Here we collect the change in volume per atom and maximum gap near the Fermi level of 14 point defects in crystals that contain oxygen. Every value was calculated with HSE06, using the unnamed code.

```
crystal	crystal structure	defect	change in volume (%)	max. gap near the Fermi level (eV)
ZrSiO4	I4_1/amd	Ga-doped, cell of 36 atoms	1.993	5.970
SiO2	Ibam	2.08% Se	2.815	5.462
SrSiO3	cubic perovskite	Ba-doped, cell of 40 atoms	1.361	4.648
MgO	rock salt	3.7% Nb	1.492	4.191
AlBiO3	R3c	Ge-doped, cell of 40 atoms	0.521	3.959
BaTiO3	Amm2	S-doped, cell of 40 atoms	4.326	3.476
HfSiO4	I4_1/amd	25% V	-2.811	3.194
GeO2	rutile	25% Se	6.273	2.615
ZnAl2O4	spinel	P-doped, cell of 28 atoms	5.637	2.491
SrTiO3	I4/mcm	C-doped, cell of 40 atoms	1.981	2.288
LiNbO2	P6_3/mmc	6.25% Se	8.406	2.101
ZnO	wurtzite	Sn-doped, cell of 36 atoms	2.666	1.591
Cd2SnO4	Pbam	Ga-doped, cell of 28 atoms	0.222	1.567
In2O3	R-3c	25% Au	0.757	1.522
```

No crystal here goes above the change in volume per atom of LiNbO2 with 6.25% Se, which is 8.406 %, or below that of HfSiO4 with 25% V, which is −2.811 %. Knowing the change in volume per atom of a crystal here tells you little about its maximum gap near the Fermi level. Compare Ga-doped ZrSiO4 with C-doped SrTiO3: the change in volume per atom is almost equal, 1.993 % against 1.981 %, while the maximum gap near the Fermi level is 5.970 eV against 2.288 eV.